The outward shift of the neighbours, maximum gap near the Fermi level and defect formation energy of 8 point defects in crystals that contain sulfur were computed at the PBEsol level with the unnamed plane-wave code. The table below gives the results.

```
crystal,crystal structure,defect,mean outward shift of neighbours (Å),max. gap near the Fermi level (eV),defect formation energy (eV)
Sr2MgB2S6,C2/m,"Sr vacancy, cell of 32 atoms",0.14,1.802,5.391
ZnS,P6_3mc,"S vacancy (site 2 of 2), cell of 31 atoms",-0.17,1.519,2.148
SiS2,I-42d,"Si-on-S antisite, cell of 24 atoms",-0.01,1.186,2.466
SnS2,–,"Sn vacancy, sheet, cell of 35 atoms",-0.30,0.896,4.034
Sb4Te3S3,–,"Sb vacancy (next to 5 S and 1 Te), sheet, cell of 19 atoms",0.21,0.806,1.908
ScZrAgS4,Imma,"S vacancy (next to 1 Ag, 1 Sc and 2 Zr), cell of 27 atoms",-0.42,0.625,3.337
ZrPtSn2Se4S4,–,"Sn-on-Se antisite (next to 1 Pt and 2 Sn), sheet, cell of 36 atoms",-0.01,0.551,0.903
ZrHf2Te2S4,–,"Zr-on-Hf antisite, sheet, cell of 36 atoms",0.02,0.335,-0.039
```

The defect formation energy was highest for the Sr vacancy in Sr2MgB2S6, with 5.391 eV, and lowest for the Zr-on-Hf antisite in ZrHf2Te2S4, with −0.039 eV. A higher defect formation energy tended to go with a larger maximum gap near the Fermi level.

Against this, the Sn vacancy in SnS2 had a higher defect formation energy than the S vacancy in ZnS (4.034 eV and 2.148 eV), while its maximum gap near the Fermi level was smaller (0.896 eV and 1.519 eV). Averaged over the 3 crystals that contain zirconium, the defect formation energy was 1.400 eV, against 3.189 eV for the rest.

All defects were treated as neutral. Defect energies were computed for atoms exchanged with the pure elements.